For 11 crystals of four elements, we calculated the effective electron mass, effective hole mass and formation energy with PBEsol, running VASP. Here is what came out.

| crystal | structure | electron mass (mₑ) | hole mass (mₑ) | formation energy (eV/atom) |
|---|---|---|---|---|
| ZnHgSnTe3 | Cm | 0.322 | 0.47 | -0.146 |
| ScAlGa2N4 | P-4m2 | 0.290 | 0.90 | -1.059 |
| Mg2Zn3BeTe6 | P3m1 | 0.122 | 0.28 | -0.490 |
| K2ZnCdO3 | P2_1 | 0.213 | 0.71 | -1.298 |
| Sc2InB2N5 | R-3m | 0.361 | 0.59 | -0.174 |
| YScIn2N4 | Cm | 0.157 | 0.56 | -0.891 |
| Pb6Te2SeS3 | P3m1 | 0.250 | 0.30 | -0.329 |
| AlGa3As3P | Amm2 | 0.070 | 0.15 | -0.355 |
| Zn4Cd3Se3S4 | R3m | 0.107 | 0.38 | -0.651 |
| LaYAl2O6 | P2_1/c | 0.466 | 1.52 | -3.178 |
| Y2Al3GaN6 | P1 | 0.598 | 1.25 | -1.384 |

As a rough rule here, the higher the formation energy, the smaller the effective hole mass. ZnHgSnTe3 and Mg2Zn3BeTe6 go against this. The formation energy of ZnHgSnTe3 is higher (-0.146 eV/atom versus -0.490 eV/atom), but its effective hole mass, 0.47 mₑ, is larger than the 0.28 mₑ of Mg2Zn3BeTe6.

Zn4Cd3Se3S4 and Sc2InB2N5 break the tendency too, since Sc2InB2N5 reaches the higher formation energy (-0.174 eV/atom against -0.651 eV/atom) but ends up with the larger effective hole mass (0.59 mₑ against 0.38 mₑ). If we take only the 3 crystals that contain yttrium, their mean formation energy is -1.818 eV/atom, while the rest of the table averages -0.563 eV/atom.